# Crystals that contain copper: electron mean free path at 300 K, density of states near the Fermi level and electron–phonon coupling constant

For 8 crystals that contain copper, the electron mean free path at 300 K, density of states near the Fermi level and electron–phonon coupling constant were calculated with PBEsol in the unnamed plane-wave code. The results are listed in the table below.

| crystal | structure | electron mean free path at 300 K (nm) | DOS within 0.2 eV of the Fermi level (states/eV per atom) | electron–phonon coupling λ |
|---|---|---|---|---|
| Cu2SnSb | P-6m2 | 12 | 0.384 | 0.40 |
| Nb2CuSi2 | Immm | 6 | 0.449 | 0.35 |
| Al3CoCu | P3m1 | 25 | 0.272 | 0.13 |
| CoCuRhMo | I-4m2 | 4 | 0.832 | 0.47 |
| ZrCu2Si2 | I4/mmm | 13 | 0.253 | 0.21 |
| AlCuAu2 | I-4m2 | 12 | 0.244 | 0.39 |
| Al2CuAg | Pmm2 | 17 | 0.246 | 0.30 |
| AlCuIr | P3m1 | 6 | 0.434 | 0.49 |

Of the crystals listed, CoCuRhMo has the highest density of states near the Fermi level, 0.832 states/eV per atom, and AlCuAu2 has the lowest, 0.244 states/eV per atom. There is a general tendency for the electron mean free path at 300 K to be shorter where the density of states near the Fermi level is higher. Compare Al3CoCu (density of states near the Fermi level 0.272 states/eV per atom, electron mean free path at 300 K 25 nm) with AlCuAu2 (density of states near the Fermi level 0.244 states/eV per atom, electron mean free path at 300 K 12 nm). The density of states near the Fermi level is higher for Al3CoCu, but the electron mean free path at 300 K is longer, contrary to the tendency. Of the crystals in the table, 4 contain aluminium. Their mean density of states near the Fermi level is 0.299 states/eV per atom, against 0.479 states/eV per atom for the remaining crystals.